## Calculated maximum atomic spin moment and formation energy of crystals that contain cobalt

This table collects the calculated maximum atomic spin moment and formation energy of 10 crystals that contain cobalt. All values come from optB86b-vdW calculations carried out in VASP.

| crystal | structure | max. spin moment of an atom (μB) | formation energy (eV/atom) |
|---|---|---|---|
| Ta2CoRu | P4/mmm | 0.846 | -0.197 |
| Fe3CoNi5Pd3 | Pmm2 | 2.975 | -0.034 |
| FeCo | CsCl type | 2.687 | -0.029 |
| MnFeCo6 | P4/mmm | 2.484 | 0.054 |
| FeCo2Pd | P2/m | 2.717 | 0.072 |
| InCoAgPd | P3m1 | 1.373 | 0.172 |
| Cr2GaCo | Heusler | 2.078 | 0.192 |
| Mn3GaCo3Pb | P4mm | 3.141 | 0.194 |
| CoRu2 | Fmmm | 1.587 | 0.466 |
| Cr2TlCo | Heusler | 2.788 | 0.746 |

At 3.141 μB, the maximum atomic spin moment of Mn3GaCo3Pb is the largest in the table. The maximum atomic spin moment of Ta2CoRu, at 0.846 μB, is the smallest. Judged from this table, maximum atomic spin moment and formation energy are not related in any obvious manner. Of the crystals listed, 4 contain iron. Their mean maximum atomic spin moment is 2.716 μB, compared with 1.969 μB for the others.